## Refractive index at 589 nm, elastic constant C12 and elastic constant C11 in a set of crystals that contain oxygen

The refractive index at 589 nm, elastic constant C12 and elastic constant C11 shown below were not measured but calculated, with r2SCAN in VASP 6.6.1, for 16 crystals that contain oxygen.

```
crystal           structure  refractive index at 589 nm  C12 (GPa)  C11 (GPa)
TiGeO3     cubic perovskite                       3.239        128     345.36
TiSnO3                 P4mm                       2.812         91     196.88
ZrTiPb2O6            P4/mmm                       2.771        136     309.12
TiO2               I4_1/amd                       2.639        150     371.29
TaAlPb2O6            P4/mmm                       2.575        116     377.16
HfPbO3     cubic perovskite                       2.561         97     363.50
SnPbO3     cubic perovskite                       2.445        107     317.75
PbO2                 rutile                       2.406        150     146.01
Ba2ZrTiO6            P4/mmm                       2.404        102     321.38
KNbO3                   R3m                       2.375         88     237.77
Ba2HfTiO6             Fm-3m                       2.344        104     325.90
KTaO3      cubic perovskite                       2.339         84     462.93
GdGaO3     cubic perovskite                       2.248        125     377.65
LaAlO3                 R-3c                       2.115        245     243.61
YAlO3      cubic perovskite                       2.088        132     411.05
RuO2                 rutile                       0.508        270     322.01
```

Reading down the column, we find that the refractive index at 589 nm is highest for TiGeO3, at 3.239, and lowest for RuO2, at 0.508. Sorting the table by refractive index at 589 nm leaves the values of elastic constant C11 in no recognisable order, so the two appear unrelated in this set. Ba2HfTiO6 and KTaO3 are close in refractive index at 589 nm, at 2.344 and 2.339, but they differ clearly in elastic constant C11, which is 325.90 GPa for Ba2HfTiO6 and 462.93 GPa for KTaO3.